Table of maximum shift of a host atom and defect formation energy for point defects in crystals that contain gold

This table gives calculated maximum shift of a host atom and defect formation energy for 18 point defects in crystals that contain gold. The method is PBEsol, and the program is Quantum ESPRESSO.

| crystal | crystal structure | defect | max. shift of a host atom (Å) | defect formation energy (eV) |
|---|---|---|---|---|
| Zr3Au | Pm-3n | Au-on-Zr antisite, cell of 32 atoms | 0.05 | 1.42 |
| AgAu2 | P-3m1 | Au vacancy, cell of 26 atoms | 0.05 | 0.81 |
| Cu3Au | P-6m2 | Au-on-Cu antisite (next to 12 Cu), cell of 36 atoms | 0.09 | −0.21 |
| ScAuSi | P-6m2 | Au-on-Sc antisite (site 2 of 2), cell of 24 atoms | 0.09 | 2.95 |
| Al2Au | antifluorite | Al interstitial, cell of 25 atoms | 0.11 | 1.98 |
| RbIn6Au4 | P-6m2 | Au-on-In antisite (11-fold site), cell of 33 atoms | 0.12 | 0.34 |
| Au2O3 | Fdd2 | H interstitial, cell of 31 atoms | 0.13 | −0.61 |
| ScAuGe | P6_3mc | Sc-on-Ge antisite, cell of 36 atoms | 0.15 | 1.97 |
| Au2Pb | I4_1/amd | Pb-on-Au antisite, −0.8% biaxial strain in the (001) plane, cell of 24 atoms | 0.15 | 0.08 |
| LaAl3Au | I4mm | Al-on-Au antisite, cell of 25 atoms | 0.18 | 1.38 |
| CuAuO | Cmme | Cu vacancy, cell of 23 atoms | 0.19 | 0.26 |
| Au2P3 | C2/m | P vacancy (3-fold site), cell of 29 atoms | 0.22 | 1.78 |
| AuPt | R-3m | N interstitial, cell of 33 atoms | 0.24 | 2.10 |
| Mg2Au3 | P-3m1 | Au-on-Mg antisite, cell of 30 atoms | 0.42 | 1.54 |
| YAuO2 | P6_3/mmc | O interstitial, cell of 33 atoms | 0.44 | −0.22 |
| CsAuCl3 | I4/mmm | Cl vacancy (site 1 of 2), cell of 29 atoms | 0.53 | 1.95 |
| Au2O | Pn-3m | Au interstitial, cell of 25 atoms | 1.53 | 0.97 |
| Au2PbP2 | Cmcm | P vacancy, cell of 29 atoms | 1.61 | 2.25 |

Of all entries, the Au-on-Sc antisite in ScAuSi shows the highest defect formation energy and the H interstitial in Au2O3 the lowest defect formation energy. Knowing the maximum shift of a host atom of a crystal here says little about its defect formation energy. Averaged over the 4 crystals that contain oxygen, the defect formation energy is 0.10 eV. For the remaining crystals it is 1.45 eV. The defects are neutral, and their energies refer to atoms exchanged with the pure elements.